For 8 films with (10-11) faces, ionisation energy and band gap were calculated with PBEsol, using VASP 6.6.1. The table gives the results.

```
crystal,crystal structure,film,ionisation energy (eV),band gap (eV)
Ge2Sn(10-11),P-3m1,"6.9 Å, H-capped",4.5,0.313
Ge(10-11),P6_3/mmc,"7.7 Å, H-capped",4.5,0.909
SrCd2Sb2(10-11),–,"7 Å, Sr at the surface",4.2,0.645
Ga2Se3(10-11),R-3c,8.0 Å,5.8,0.745
SiO2(10-11),–,"14 Å, O at the surface",7.0,2.228
TiO2(10-11),P6_222,3.9 Å,7.5,2.672
Sn(10-11),P6_3/mmc,"8.8 Å, H-capped",4.6,0.628
BaCd2Sb2(10-11),P-3m1,11.0 Å,3.8,0.453
```

TiO2(10-11) has the highest ionisation energy in the table, 7.5 eV. BaCd2Sb2(10-11) has the lowest, 3.8 eV. Sorting by ionisation energy brings out a trend. A higher ionisation energy generally means a larger band gap. The tendency does not always hold. For Ge2Sn(10-11), the ionisation energy is higher than for SrCd2Sb2(10-11) (4.5 eV against 4.2 eV), and still its band gap is smaller (0.313 eV against 0.645 eV).